UPET 0.3.1 calculations with PET-OMat-S supplied the surface energy and mean nearest-neighbour distance of the 8 films that contain hafnium tabulated below.

```
crystal,crystal structure,film,surface energy (J/m²),mean nearest-neighbour distance (Å)
HfRh3(111),Cu3Au type,6.8 Å,1.988,2.73
ZrHfO4(100),I-4m2,8.1 Å,0.929,2.00
Hf2Si3Ge(100),C2,6.6 Å,1.606,2.62
SrHfSb2(11-20),R-3m,6.3 Å,0.721,2.97
HfTiO4(100),P-42_1m,4.8 Å,0.824,1.87
HfTiN(010),Cmmm,7.5 Å,2.241,2.13
HfP(11-20),P6_3/mmc,3.6 Å,1.258,2.53
HfTaSi2(11-20),R-3m,7.3 Å,1.746,2.54
```

The surface energy ranges from 0.721 J/m² for SrHfSb2(11-20) to 2.241 J/m² for HfTiN(010). The mean nearest-neighbour distance gives little guide to the surface energy here.